# Net spin moment per atom, formation energy and lattice parameter a across a set of crystals of space group I-43m that contain manganese

For this exercise we calculated the net spin moment per atom, formation energy and lattice parameter a of 12 crystals of space group I-43m that contain manganese with PBE, using VASP, and collected the results in the table.

| crystal | net moment per atom (μB) | formation energy (eV/atom) | a (Å) |
|---|---|---|---|
| La6Mn6Si17 | 0.6 | -0.06 | 10.67 |
| Mn2Fe2Hg9 | 0.9 | 0.26 | 10.15 |
| Mg4Mn12Ga12Cd | 1.3 | 0.00 | 9.64 |
| TiMn4Ru12Re12 | 0.0 | -0.02 | 9.51 |
| YMn16Ga12 | 1.7 | 0.04 | 9.48 |
| Mn16Al12Hg | 1.6 | 0.06 | 9.42 |
| Mn12Re12WMo4 | 0.0 | -0.07 | 9.19 |
| Sc4TiMn24 | 0.2 | -0.04 | 8.91 |
| Mn6Zn3Ni4 | 1.8 | 0.08 | 8.84 |
| Sr3Mn4Al4 | 0.9 | 0.01 | 7.91 |
| Na3Mn4Ge4 | 1.0 | 0.00 | 7.58 |
| Ca3Mn4Si4 | 0.7 | -0.34 | 7.36 |

We looked for a link between the formation energy and the lattice parameter a in this table and found none that is clear.

A calculation like this cannot show that a crystal can be made, and some of the crystals listed have so far existed only on paper.